**Calculated gap between filled and empty levels, maximum atomic spin moment, distance to the site's neighbours and change in volume per atom for point defects in crystals that contain oxygen**

For 13 point defects in crystals that contain oxygen, I calculated gap between filled and empty levels, maximum atomic spin moment, distance to the site's neighbours and change in volume per atom with PBEsol in VASP 6.6.1, and the table collects them.

```json
[
  {"crystal": "LiAlO2", "crystal structure": "R-3m", "defect": "25% Cd, +1% biaxial strain in the (0001) plane", "gap between filled and empty levels (eV)": 0.00, "max. spin moment of an atom (μB)": 0.148, "mean distance to neighbours (Å)": 2.11, "change in volume (%)": 3.2},
  {"crystal": "TaVO5", "crystal structure": "Pnma", "defect": "Zr-doped, cell of 28 atoms", "gap between filled and empty levels (eV)": 0.00, "max. spin moment of an atom (μB)": 0.189, "mean distance to neighbours (Å)": 2.07, "change in volume (%)": 2.4},
  {"crystal": "Mg2CdO3", "crystal structure": "C2/m", "defect": "5.56% P", "gap between filled and empty levels (eV)": 0.00, "max. spin moment of an atom (μB)": 0.236, "mean distance to neighbours (Å)": 2.42, "change in volume (%)": 5.0},
  {"crystal": "LaTaO4", "crystal structure": "Cmc2_1", "defect": "6.25% P", "gap between filled and empty levels (eV)": 0.49, "max. spin moment of an atom (μB)": 0.287, "mean distance to neighbours (Å)": 2.45, "change in volume (%)": 3.1},
  {"crystal": "AlGaO3", "crystal structure": "R32", "defect": "12.5% Ge", "gap between filled and empty levels (eV)": 0.00, "max. spin moment of an atom (μB)": 0.309, "mean distance to neighbours (Å)": 2.07, "change in volume (%)": 1.2},
  {"crystal": "LaSc2BiO6", "crystal structure": "R3", "defect": "12.5% Zr", "gap between filled and empty levels (eV)": 0.21, "max. spin moment of an atom (μB)": 0.366, "mean distance to neighbours (Å)": 2.09, "change in volume (%)": 0.1},
  {"crystal": "Al2GaInO6", "crystal structure": "R3", "defect": "16.7% N", "gap between filled and empty levels (eV)": 0.20, "max. spin moment of an atom (μB)": 0.494, "mean distance to neighbours (Å)": 2.03, "change in volume (%)": 2.1},
  {"crystal": "ScGa2InO6", "crystal structure": "R3", "defect": "16.7% N", "gap between filled and empty levels (eV)": 0.19, "max. spin moment of an atom (μB)": 0.519, "mean distance to neighbours (Å)": 2.12, "change in volume (%)": 1.9},
  {"crystal": "MgSiO3", "crystal structure": "C2/c", "defect": "Au-doped, cell of 40 atoms", "gap between filled and empty levels (eV)": 0.51, "max. spin moment of an atom (μB)": 0.538, "mean distance to neighbours (Å)": 2.30, "change in volume (%)": 3.9},
  {"crystal": "Li2H2SeO5", "crystal structure": "P2_1", "defect": "10% N", "gap between filled and empty levels (eV)": 0.76, "max. spin moment of an atom (μB)": 0.552, "mean distance to neighbours (Å)": 1.74, "change in volume (%)": 2.0},
  {"crystal": "MgTiO3", "crystal structure": "R-3", "defect": "Cu-doped, cell of 40 atoms", "gap between filled and empty levels (eV)": 0.00, "max. spin moment of an atom (μB)": 0.598, "mean distance to neighbours (Å)": 2.09, "change in volume (%)": -0.2},
  {"crystal": "CrBO3", "crystal structure": "R-3c", "defect": "16.7% Cl", "gap between filled and empty levels (eV)": 0.00, "max. spin moment of an atom (μB)": 3.254, "mean distance to neighbours (Å)": 1.86, "change in volume (%)": 19.2},
  {"crystal": "AlFe2BiO6", "crystal structure": "R3", "defect": "Pb-doped, cell of 40 atoms", "gap between filled and empty levels (eV)": 0.16, "max. spin moment of an atom (μB)": 3.648, "mean distance to neighbours (Å)": 2.50, "change in volume (%)": -0.4}
]
```

For these crystals, knowing the gap between filled and empty levels tells you little about the maximum atomic spin moment.